Table of maximum shift of a host atom, outward shift of the neighbours and defect formation energy for point defects in crystals that contain gallium

The table below lists the maximum shift of a host atom, outward shift of the neighbours and defect formation energy of 8 point defects in crystals that contain gallium. All values were calculated with r2SCAN in the unnamed code.

| crystal | crystal structure | defect | max. shift of a host atom (Å) | mean outward shift of neighbours (Å) | defect formation energy (eV) |
|---|---|---|---|---|---|
| Ga2In2AsN3 | R3m | N vacancy (next to 1 Ga and 3 In), cell of 31 atoms | 0.099 | −0.07 | 2.1 |
| AlGaInSb3 | Cm | Ga-on-In antisite, cell of 36 atoms | 0.142 | −0.13 | 0.1 |
| GaInSb2 | R3m | Ga-on-In antisite (site 2 of 2), cell of 32 atoms | 0.159 | −0.12 | 0.0 |
| Ga6SbAsP4 | C222 | As-on-Ga antisite (next to 4 P), cell of 48 atoms | 0.160 | 0.14 | 2.6 |
| Li3AlGa2O6 | Cm | O vacancy (site 3 of 4), cell of 35 atoms | 0.186 | −0.03 | 5.5 |
| Ba2NbGaO6 | P4/mmm | Nb vacancy, cell of 39 atoms | 0.441 | 0.23 | 16.3 |
| Sc2AlGaN4 | I-4 | Al vacancy, cell of 31 atoms | 0.484 | 0.48 | 10.0 |
| Ga6Sb3As2P | Cm | Ga vacancy (site 6 of 6), cell of 23 atoms | 0.510 | −0.21 | 2.7 |

Of all crystals in the table, the Al vacancy in Sc2AlGaN4 has the largest outward shift of the neighbours, at 0.48 Å. The smallest outward shift of the neighbours belongs to the Ga vacancy in Ga6Sb3As2P, at −0.21 Å. Crystals with a larger outward shift of the neighbours tend to have a higher defect formation energy as well. The tendency does not hold for the N vacancy in Ga2In2AsN3 and the Ga vacancy in Ga6Sb3As2P. Although the outward shift of the neighbours is larger for the N vacancy in Ga2In2AsN3, at −0.07 Å compared with −0.21 Å, its defect formation energy of 2.1 eV is lower than the 2.7 eV of the Ga vacancy in Ga6Sb3As2P. Of the crystals in the table, 4 contain antimony. Their outward shift of the neighbours averages −0.08 Å, against 0.15 Å for the others. The defects are taken as neutral. Any atom added or removed is exchanged with its pure element.